Quantum ESPRESSO was used with optB88-vdW to calculate band gaps. The calculations cover 12 crystals that contain oxygen. The table below gives the results. Structure relaxation was done in a separate step with PBEsol. The column for mean atomic mass does not come from the calculations. It is derived from the formula of each crystal.

```
crystal,structure,mean atomic mass (u),band gap (eV)
TaAgO3,R-3c,67.36,1.88
Ba2ZnTeO6,Fm-3m,56.36,0.76
HfSn3O8,Cmmm,55.22,1.95
BaHfGa2O6,I-42m,55.13,2.71
Ba2ZnMoO6,Fm-3m,53.20,2.28
ZnWO4,P2/c,52.20,2.85
TaNbO5,Pmn2_1,50.55,2.16
NaTaO3,R3c,50.39,2.82
LiTaO3,R3c,47.18,3.82
Sr2ZrTiO6,I4/m,41.03,2.75
HfTi3O8,Cmmm,37.51,2.01
ZnCO3,R-3c,25.08,3.75
```

In this table, a larger band gap tends to go with a lower mean atomic mass. The tendency has exceptions. ZnWO4 and HfTi3O8 are an example of an exception. Although the band gap of ZnWO4 is larger, at 2.85 eV against 2.01 eV, its mean atomic mass is higher, at 52.20 u against 37.51 u. LiTaO3 and ZnCO3 have nearly the same band gap, 3.82 eV and 3.75 eV. Their mean atomic mass differs clearly, with 47.18 u for LiTaO3 and 25.08 u for ZnCO3. For LiTaO3, the band gap is 3.82 eV. No other crystal in the table reaches this value. At the other end, Ba2ZnTeO6 has the smallest band gap, 0.76 eV. The mean band gap is 1.92 eV for the 3 crystals that contain barium and 2.67 eV for all others.